Mean nearest-neighbour distances across crystals that contain oxygen

For 20 crystals that contain oxygen we calculated the mean nearest-neighbour distances with PBE+D4 in CP2K, and the results are gathered in the table below. Unlike the other columns, the mean atomic mass comes straight from the formula rather than from the calculations.

```
crystal            mean atomic mass (u)  mean nearest-neighbour distance (Å)
NaBiTeO (P4/nmm)                  93.89                                 2.71
BaBiO3 (C2/m)                     78.86                                 2.30
RbAgO (I4/mmm)                    69.78                                 2.33
Rb3K3Ag2O2 (Pmmm)                 62.14                                 2.94
LuGaO3 (Cm)                       58.54                                 1.90
BiAsO4 (P2_1/c)                   57.98                                 1.84
GaInO2 (R3m)                      54.14                                 1.99
BiPO4 (P2_1/c)                    50.66                                 1.70
HgAs2O6 (P-31m)                   49.60                                 1.93
AlGaAg2O4 (Pc)                    47.06                                 1.93
CuO (P4_2/mmc)                    39.77                                 1.95
SbPO4 (P2_1/m)                    36.12                                 1.64
AlGaCu2O4 (Pc)                    35.97                                 1.85
MgZnO2 (R3m)                      30.42                                 1.99
Mg3Zn2O5 (C2/m)                   28.37                                 2.13
LiGaO2 (P3m1)                     27.17                                 1.85
CaO2 (I4/mmm)                     24.03                                 1.83
CuPH2O2 (C2/m)                    21.42                                 1.57
Na2CO3 (C2/m)                     17.66                                 1.67
LiPH2O2 (C2/m)                    11.99                                 1.54
```

On the whole, the mean atomic mass follows the mean nearest-neighbour distance: where the mean nearest-neighbour distance is larger, the mean atomic mass tends to be higher too. The tendency does not hold for Mg3Zn2O5 and BiAsO4. Although the mean nearest-neighbour distance of Mg3Zn2O5 is larger (2.13 Å against 1.84 Å), its mean atomic mass is lower than that of BiAsO4 (28.37 u against 57.98 u). The largest mean nearest-neighbour distance in the table belongs to Rb3K3Ag2O2 (2.94 Å), and the smallest to LiPH2O2 (1.54 Å). BiAsO4 and CaO2 have nearly the same mean nearest-neighbour distance, 1.84 Å and 1.83 Å, yet their mean atomic mass differs clearly, at 57.98 u and 24.03 u.

Whether all of these crystals can be made is not something these calculations can answer, and some of them exist only on paper.